**Density, band gap and volume per atom across a set of crystals of space group Imm2 that contain nitrogen**

The table below gives the density, band gap and volume per atom of 8 crystals of space group Imm2 that contain nitrogen, calculated with LDA in CP2K. Do not confuse the mean atomic mass with the calculated values. It is taken from the formula.

```
crystal,density (g/cm³),band gap (eV),mean atomic mass (u),volume per atom (Å³)
Al3Sb2N,4.6,0.0,56.41,20.400
Al3SbN2,4.6,0.0,38.45,13.987
Sc3AlN4,3.8,0.7,27.23,12.056
InB7N8,3.1,0.0,18.91,9.994
InB7PN7,3.1,0.0,19.97,10.677
Al3PN2,3.0,0.0,23.32,12.738
GaB7PN7,2.8,0.0,17.15,10.205
AlB7PN7,2.4,0.0,14.48,10.014
```

The volume per atom runs from 9.994 Å³ for InB7N8 up to 20.400 Å³ for Al3Sb2N. You will see that volume per atom and mean atomic mass tend to rise together: where the volume per atom is larger, the mean atomic mass is mostly higher as well. The tendency does not hold everywhere. Take Al3PN2 and Sc3AlN4: Al3PN2 has the larger volume per atom, 12.738 Å³ against 12.056 Å³, but its mean atomic mass of 23.32 u is lower than the 27.23 u of Sc3AlN4. The series AlB7PN7 10.014 Å³, GaB7PN7 10.205 Å³, InB7PN7 10.677 Å³ swaps one element for its heavier neighbour in the same group, and the volume per atom rises throughout.

A known tendency of LDA is that its band gaps are usually smaller than measured ones. Keep in mind that LDA tends to give slightly smaller volumes than measured, which makes the densities slightly too high. Not every crystal in this list is necessarily one that can be made. Calculations like these do not decide that, and some of the crystals exist only on paper.